Calculated effective electron mass and energy above the bulk for sheets that contain selenium

Entries: 8 sheets that contain selenium. Columns: effective electron mass and energy above the bulk, as calculated with rev-vdW-DF2 in VASP.

```
crystal	form	electron mass (mₑ)	energy above the bulk (J/m²)
AlSe	4 layers	0.39	0.278
Hf3Se5S	single layer	0.34	0.322
HgSnSe2	single layer	0.13	0.327
Hf2Se3S	3 layers	0.34	0.328
WSe2	3 layers	0.54	0.367
Mo4Se7S	2 layers	2.53	0.367
Ge3SnSe4	2 layers	0.20	0.425
Ge5Sn3Se4S4	2 layers	0.26	0.513
```

Ge5Sn3Se4S4 has the highest energy above the bulk (0.513 J/m²), AlSe the lowest (0.278 J/m²). In this set, the effective electron mass does not follow the energy above the bulk in any clear way. The mean energy above the bulk is 0.422 J/m² among the 3 crystals that contain tin and 0.332 J/m² among the rest.